Listed here are 6 films with (010) faces with their ionisation energy and band gap. The values come from calculations with PW91, run in SIESTA 5.4.2. Structural relaxation preceded these calculations and was done with r2SCAN.

| crystal | crystal structure | film | ionisation energy (eV) | band gap (eV) |
|---|---|---|---|---|
| AlGaIn2Sb4(010) | Cm | 4.5 Å | 4.8 | 1.24 |
| AlGaS3(010) | Cc | 9.6 Å | 6.2 | 2.05 |
| SrCaZn4P4(010) | C2/m | 4.0 Å | 4.1 | 1.86 |
| Pb5Se2S3(010) | Immm | 9.2 Å | 4.5 | 0.95 |
| Cu2SnS3(010) | Cc | 11.6 Å | 4.8 | 0.27 |
| ScIn2Cu3O6(010) | C2/m | 9.8 Å | 4.5 | 0.78 |

Sorting the table by ionisation energy does not bring the band gaps into any clear order. The band gap ranges from 0.27 eV for Cu2SnS3(010) to 2.05 eV for AlGaS3(010).